## Calculated formation energy, lattice parameter a and refractive index at 589 nm of crystals of space group P4/mmm

In what follows, 6 crystals of space group P4/mmm are compared by their formation energy, lattice parameter a and refractive index at 589 nm, all calculated with rMS-RPBEl in VASP 6.6.1.

| crystal | formation energy (eV/atom) | a (Å) | refractive index at 589 nm |
|---|---|---|---|
| TaRuPb2O6 | -1.405 | 4.042 | 3.172 |
| TaFePb2O6 | -1.574 | 4.003 | 3.048 |
| TaAlPb2O6 | -2.004 | 3.978 | 2.735 |
| FeRuSi4 | -0.348 | 3.919 | 3.942 |
| RuSi2 | -0.424 | 2.855 | 3.626 |
| FeSi2 | -0.354 | 2.679 | 4.140 |

Between TaAlPb2O6 and FeSi2 lies the full spread in refractive index at 589 nm, from 2.735 to 4.140. As a rule, the formation energy tends to be higher where the refractive index at 589 nm is higher.

For FeSi2, the refractive index at 589 nm of 4.140 exceeds the 3.942 of FeRuSi4, yet its formation energy is lower, -0.354 eV/atom against -0.348 eV/atom, contrary to the trend. The 3 crystals that contain lead have a mean refractive index at 589 nm of 2.985, the others one of 3.903.